## Density and lattice parameter a of crystals of the CsCl type, calculated

Scope: 9 crystals of the CsCl type. Quantities: density and lattice parameter a. All were calculated with PBE+SOC in the unnamed code.

```
crystal,density (g/cm³),a (Å)
ZrOs,13.19,3.285
TlBr,7.16,4.039
CaIn,4.37,3.889
SrCd,4.99,4.052
RuSi,8.43,2.941
CuPd,10.30,3.015
CsBr,4.19,4.386
OsSi,13.97,2.960
RbBr,3.73,4.193
```

The lattice parameter a of CsBr is the largest in the set (4.386 Å). The lattice parameter a of RuSi is the smallest (2.941 Å). Crystals with a larger lattice parameter a mostly have a lower density. The trend fails for ZrOs and RuSi. Of the two, ZrOs has the larger lattice parameter a, at 3.285 Å against 2.941 Å. Yet its density of 13.19 g/cm³ is higher than the 8.43 g/cm³ of RuSi. Compare RuSi and OsSi. Lattice parameter a: 2.941 Å and 2.960 Å, almost equal. Density: 8.43 g/cm³ and 13.97 g/cm³, clearly apart.